This memo covers 13 crystals that contain sodium. For each, transverse speed of sound, longitudinal speed of sound and formation energy were calculated with MACE-MPA-0+D3(BJ), using MACE 0.3.16.

```
crystal             transverse speed of sound (km/s)  longitudinal speed of sound (km/s)  formation energy (eV/atom)
Na2InAgO2 (I4mm)                                 1.3                                 3.2                     -0.9413
K3Na3Sb2O8 (P2)                                  2.3                                 4.7                     -1.8070
Na3LiNb4O12 (C2)                                 2.5                                 5.1                     -2.5637
NaLi2Sb (P6_3mc)                                 2.6                                 4.4                     -0.5544
NaLiN2O6 (R-3)                                   3.0                                 5.4                     -1.1928
KNa5Sb2O8 (P2)                                   3.0                                 5.4                     -1.8892
NaLiY2S4 (P-1)                                   3.2                                 5.4                     -1.9771
Na2ZnSnO4 (P1)                                   3.3                                 5.8                     -1.8473
NaLiTa2O6 (R3)                                   3.3                                 5.7                     -2.8721
Na4Zn2GeSnO8 (P-1)                               3.5                                 6.2                     -1.8441
NaLaZr2O6 (P4/mmm)                               3.7                                 7.1                     -3.3135
KNaNbBiO6 (F-43m)                                3.7                                 6.6                     -1.9494
NaPO3 (R-3c)                                     5.1                                 9.7                     -1.8999
```

The longitudinal speed of sound ranges from 3.2 km/s for Na2InAgO2 to 9.7 km/s for NaPO3. In most cases, a higher longitudinal speed of sound goes with a higher transverse speed of sound. K3Na3Sb2O8 and NaLi2Sb go against this. K3Na3Sb2O8 has the higher longitudinal speed of sound (4.7 km/s against 4.4 km/s), yet its transverse speed of sound is lower: 2.3 km/s against 2.6 km/s. Caveat: a calculated result does not mean the crystal can be made. Some of these crystals exist only on paper.